# Computed Fermi velocity, density of states near the Fermi level and formation energy for crystals that contain palladium

All Fermi velocity, density of states near the Fermi level and formation energy values for the 17 crystals that contain palladium below were calculated in Quantum ESPRESSO at the PBE level.

| crystal | structure | mean Fermi velocity (×10⁵ m/s) | DOS within 0.2 eV of the Fermi level (states/eV per atom) | formation energy (eV/atom) |
|---|---|---|---|---|
| YPdGe | half-Heusler | 2.606 | 1.13 | −0.7692 |
| Pd2Si | I4/mmm | 7.175 | 0.42 | −0.6117 |
| ZrPdSi2 | P4/mmm | 5.315 | 0.46 | −0.5586 |
| La2ZnPd | P4/mmm | 3.713 | 0.99 | −0.5162 |
| Ti2ZnPd | P4mm | 3.050 | 0.68 | −0.4175 |
| PdSb | NiAs type | 7.704 | 0.48 | −0.4136 |
| Li2Pd | P6/mmm | 8.360 | 0.24 | −0.3786 |
| PdRuSiGe | P4mm | 4.189 | 0.38 | −0.3234 |
| Pd2SiGe | P4/mmm | 6.119 | 0.52 | −0.2906 |
| PdPtTe2 | R3m | 7.505 | 0.49 | −0.2855 |
| MnPd | CsCl type | 6.264 | 0.54 | −0.2344 |
| Au3Pd | Cu3Au type | 8.220 | 0.33 | −0.0747 |
| CuPd3 | Pmmm | 2.274 | 1.44 | −0.0463 |
| PdSb | zinc blende | 7.711 | 0.76 | −0.0259 |
| FeCoPd2 | Cm | 3.144 | 0.81 | −0.0251 |
| MnCoNiPd | Pmm2 | 3.031 | 0.74 | −0.0132 |
| Ni2Pd | CdI2 type | 2.489 | 1.71 | 0.0686 |

Among the entries, Ni2Pd has the highest density of states near the Fermi level at 1.71 states/eV per atom, while Li2Pd has the lowest, at 0.24 states/eV per atom. The density of states near the Fermi level and the Fermi velocity tend to move in opposite directions: where the density of states near the Fermi level is higher, the Fermi velocity is mostly lower. PdSb (zinc blende) and PdRuSiGe go against this: PdSb (zinc blende) has the higher density of states near the Fermi level of the two (0.76 states/eV per atom against 0.38 states/eV per atom), yet its Fermi velocity is higher (7.711 ×10⁵ m/s against 4.189 ×10⁵ m/s).